**Crystals that contain carbon and their calculated density, mean nearest-neighbour distance and density of states near the Fermi level**

For 9 crystals that contain carbon, the density, mean nearest-neighbour distance and density of states near the Fermi level were calculated with WC, using SIESTA, and the results are collected in the table. No calculation enters the mean atomic mass, which follows from the composition given by each formula.

| crystal | density (g/cm³) | mean nearest-neighbour distance (Å) | DOS within 0.2 eV of the Fermi level (states/eV per atom) | mean atomic mass (u) |
|---|---|---|---|---|
| WMoSi2C4 (P3m1) | 6.89 | 1.930 | 0.40 | 48 |
| AlFe3C (Pm-3m) | 6.64 | 2.016 | 0.88 | 41 |
| NbVC (P3m1) | 6.99 | 2.083 | 0.58 | 52 |
| NbMoCN (R3m) | 8.33 | 2.138 | 0.39 | 54 |
| NbWC (P3m1) | 12.21 | 2.140 | 0.36 | 96 |
| GePbC (P3m1) | 8.21 | 2.245 | 0.32 | 97 |
| Ti3AlC (Pm-3m) | 4.23 | 2.249 | 0.58 | 37 |
| Ge2Sn5C3 (P3m1) | 6.22 | 2.381 | 0.24 | 77 |
| Hf4Sn2CN (P-3m1) | 12.10 | 2.450 | 0.35 | 122 |

Of all crystals in the table, Hf4Sn2CN has the largest mean nearest-neighbour distance, at 2.450 Å, and WMoSi2C4 the smallest, at 1.930 Å. Crystals with a higher density of states near the Fermi level tend to have a smaller mean nearest-neighbour distance. The tendency does not hold for Ti3AlC compared with NbMoCN. With 0.58 states/eV per atom its density of states near the Fermi level is higher than the 0.39 states/eV per atom of NbMoCN, while its mean nearest-neighbour distance of 2.249 Å is larger than 2.138 Å.